# Calculated lattice parameter a and minimum optical phonon frequency of crystals of space group P-62m

We calculated the lattice parameter a and minimum optical phonon frequency of 9 crystals of space group P-62m using HSE06 as implemented in the unnamed code. The table below collects the values.

```
crystal,a (Å),min. optical phonon at Γ (cm⁻¹)
Mo6As5P,5.71,148.34
Zr3Al3NiCu2,6.49,144.13
Zr3Al3Cu2Pd,6.58,132.23
NbMoSi,6.89,130.56
Zr3Al3Cu2Rh,6.51,123.89
Zr3Al3Cu2Pt,6.59,122.18
Al2Ir,7.09,98.56
TaMoSi,6.90,96.44
Al2Pd,7.21,18.63
```

At one end of the range was Mo6As5P, with a minimum optical phonon frequency of 148.34 cm⁻¹. At the other was Al2Pd, with 18.63 cm⁻¹. Crystals with a larger lattice parameter a mostly had a lower minimum optical phonon frequency. One exception was Zr3Al3Cu2Pd compared with Zr3Al3Cu2Rh. Its lattice parameter a was larger, at 6.58 Å versus 6.51 Å, but its minimum optical phonon frequency, at 132.23 cm⁻¹, was higher than the 123.89 cm⁻¹ of Zr3Al3Cu2Rh. Whether every one of these crystals could be made was not something the calculations could answer. Some were known only on paper.